The following table collects calculated net spin moment per atom and work function for 19 films with (100) faces. We obtain them with PBE in Quantum ESPRESSO 7.5.

| crystal | crystal structure | film | net moment per atom (μB) | work function (eV) |
|---|---|---|---|---|
| TiTaO4(100) | I-4m2 | 5.9 Å | 0.0 | 3.459 |
| ZrCoH3(100) | Cmcm | 3.5 Å | 0.2 | 3.626 |
| TiWO4(100) | Imm2 | 4.0 Å | 0.3 | 3.674 |
| MnMo(100) | Cmmm | 10.9 Å | 0.9 | 3.771 |
| Zr2Al3Co3(100) | – | 8 Å, Co at the surface | 0.0 | 3.942 |
| MnFeNi2(100) | I-4m2 | 3.6 Å | 2.1 | 4.070 |
| FeNi2(100) | I4/mmm | 3.8 Å | 1.5 | 4.317 |
| Mn2FeSn(100) | Ama2 | 8.6 Å | 2.2 | 4.346 |
| Mn2GaSi(100) | Pmn2_1 | 3.8 Å | 1.4 | 4.494 |
| CoIrRu(100) | Imm2 | 6.7 Å | 0.6 | 4.596 |
| Fe3Co2Ni(100) | Cmmm | 3.9 Å | 2.2 | 4.709 |
| FeNi4(100) | C2/m | 7.2 Å | 1.1 | 4.764 |
| FeNi(100) | C2/m | 16.4 Å | 1.7 | 4.902 |
| NiCuAuPt3(100) | – | 9 Å, Ni at the surface | 0.2 | 4.907 |
| FePd3(100) | Pmmn | 6.7 Å | 1.1 | 4.993 |
| Ni2Au(100) | C2/m | 6.5 Å | 0.4 | 5.099 |
| NbVO4(100) | P-42_1m | 4.7 Å | 0.3 | 5.164 |
| CrO2(100) | P4_2/mnm | 6.7 Å | 0.7 | 6.109 |
| VMnO4(100) | – | 10 Å, O at the surface | 0.7 | 6.438 |

The 7 crystals that contain iron have a mean net spin moment per atom of 1.7 μB, the others a mean of 0.5 μB. Knowing the net spin moment per atom of a crystal in this table tells us little about its work function.